This memo reports elastic constant C44, minimum optical phonon frequency and maximum zone-centre phonon frequency without LO shift for 9 crystals that contain carbon. All values come from PET-OMat-S calculations in UPET.

| crystal | structure | C44 (GPa) | min. optical phonon at Γ (cm⁻¹) | max. phonon at Γ, no LO shift (cm⁻¹) |
|---|---|---|---|---|
| ScTl3C3 | P6_3/mmc | 27.4 | −160.2 | 511.09 |
| LaZn3C2 | P6/mmm | 34.5 | −372.9 | 293.60 |
| TaRuCN | P-6 | 34.5 | −89.8 | 663.76 |
| NbSi4C5 | R3m | 46.6 | 79.5 | 843.13 |
| Ti3Fe6Sn2C | P-3m1 | 60.7 | −292.9 | 409.60 |
| LuIn3C3 | P6_3/mmc | 61.1 | 37.0 | 574.42 |
| TiMoCN | R3m | 136.1 | 143.1 | 660.67 |
| ZrCrCN | R3m | 136.4 | 150.7 | 633.81 |
| Cr4MoAs4C | P3m1 | 144.9 | 83.5 | 500.22 |

Cr4MoAs4C tops the table in elastic constant C44 with 144.9 GPa. ScTl3C3 sits at the bottom with 27.4 GPa. In general, where the elastic constant C44 is higher, the minimum optical phonon frequency is higher too. Ti3Fe6Sn2C and TaRuCN go the other way. Ti3Fe6Sn2C has the higher elastic constant C44, 60.7 GPa against 34.5 GPa, and still its minimum optical phonon frequency is lower, −292.9 cm⁻¹ against −89.8 cm⁻¹. Similar elastic constants C44, 60.7 GPa for Ti3Fe6Sn2C and 61.1 GPa for LuIn3C3, go with distinct minimum optical phonon frequencies, −292.9 cm⁻¹ and 37.0 cm⁻¹. The table lists imaginary phonon frequencies as negative values. Any such value shows that the structure is unstable in the form given here. These calculations do not establish that every crystal here can be made. Some exist only on paper.